## Crystals that contain rubidium: band gaps

The table gives calculated band gaps for 10 crystals that contain rubidium. The calculations were done in FLEUR at the PBE level. Before these calculations, the crystal structures had been relaxed with PBEsol. Unlike the other columns, the mean atomic mass is taken from the formula and not from the calculations.

| crystal | structure | mean atomic mass (u) | band gap (eV) |
|---|---|---|---|
| RbKAl2F8 | Cmmm | 27.54 | 7.206 |
| RbLaTi2S6 | P4/mmm | 51.25 | 0.000 |
| RbMg4ScAs4 | P2/m | 52.73 | 0.436 |
| RbLaMg4As4 | P2/m | 62.13 | 1.008 |
| RbAgCl2 | P4/mmm | 66.06 | 1.484 |
| RbLiIBr | R3m | 74.80 | 3.625 |
| Rb2LuYMg8Sb8 | C2/m | 80.17 | 0.280 |
| Rb2Mg2I3Br3 | P-6m2 | 84.00 | 3.375 |
| RbBiS2 | R-3m | 89.64 | 1.415 |
| RbKAu2 | Heusler | 129.63 | 0.000 |

In this table we could not see any clear relation between the band gap and the mean atomic mass. Whether all of these crystals can be made is not something these calculations answer, and a few exist only on paper.